For 8 films that contain bismuth, the work function and density of states near the Fermi level were calculated with PBEsol in VASP 6.6.1 and are given below.

```json
[
  {"crystal": "SrBi3(111)", "crystal structure": "Cu3Au type", "film": "11.5 Å", "work function (eV)": 3.741, "DOS within 0.2 eV of the Fermi level (states/eV per atom)": 0.67},
  {"crystal": "Pt2BiAs3(001)", "crystal structure": "–", "film": "11 Å, Bi at the surface", "work function (eV)": 3.849, "DOS within 0.2 eV of the Fermi level (states/eV per atom)": 0.49},
  {"crystal": "GaNi2Bi(010)", "crystal structure": "Pmc2_1", "film": "6.0 Å", "work function (eV)": 3.936, "DOS within 0.2 eV of the Fermi level (states/eV per atom)": 0.64},
  {"crystal": "Ti2Ge2BiSb(100)", "crystal structure": "–", "film": "7 Å, Bi at the surface", "work function (eV)": 4.138, "DOS within 0.2 eV of the Fermi level (states/eV per atom)": 0.79},
  {"crystal": "InAu3BiSb(100)", "crystal structure": "P2_1/m", "film": "14.8 Å", "work function (eV)": 4.226, "DOS within 0.2 eV of the Fermi level (states/eV per atom)": 0.40},
  {"crystal": "BiAs(100)", "crystal structure": "–", "film": "11 Å, As at the surface", "work function (eV)": 4.299, "DOS within 0.2 eV of the Fermi level (states/eV per atom)": 0.15},
  {"crystal": "Bi3As2P(100)", "crystal structure": "–", "film": "11 Å, P at the surface", "work function (eV)": 4.454, "DOS within 0.2 eV of the Fermi level (states/eV per atom)": 0.18},
  {"crystal": "AuBiTe4(100)", "crystal structure": "P2/m", "film": "17.6 Å", "work function (eV)": 5.092, "DOS within 0.2 eV of the Fermi level (states/eV per atom)": 0.37}
]
```

Where the density of states near the Fermi level is higher, the work function is usually smaller. Compare Ti2Ge2BiSb(100) and Pt2BiAs3(001): density of states near the Fermi level 0.79 states/eV per atom and 0.49 states/eV per atom, work function 4.138 eV and 3.849 eV. Despite the higher density of states near the Fermi level, Ti2Ge2BiSb(100) has the larger work function. In the table, SrBi3(111) has the smallest work function, 3.741 eV, and AuBiTe4(100) the largest, 5.092 eV.